Calculated effective hole mass and transverse speed of sound of crystals of space group R3m that contain arsenic

This brief covers 14 crystals of space group R3m that contain arsenic. Their effective hole mass and transverse speed of sound, as listed in the table, were calculated with PBEsol in VASP 6.6.1.

```
crystal      hole mass (mₑ)  transverse speed of sound (km/s)
Al2Ga2InAs5            0.12                              2.80
Ga2AsP                 0.14                              3.17
InAsO3                 2.11                              2.15
AlBSbAs                0.21                              3.36
Ga5As2P3               0.16                              3.25
Al3InAs4               0.19                              2.89
NaAsSe2                0.67                              2.23
ZnAlAsS                0.27                              3.06
Al5As4P                0.26                              3.43
AlGa4As2P3             0.17                              3.33
Al5SbAs4               0.27                              3.09
Al4Sb3As               0.18                              2.72
GaBAsP                 0.22                              4.01
Al2In3As3P2            0.15                              2.69
```

The transverse speed of sound and the effective hole mass of these crystals do not appear to be related in any systematic way.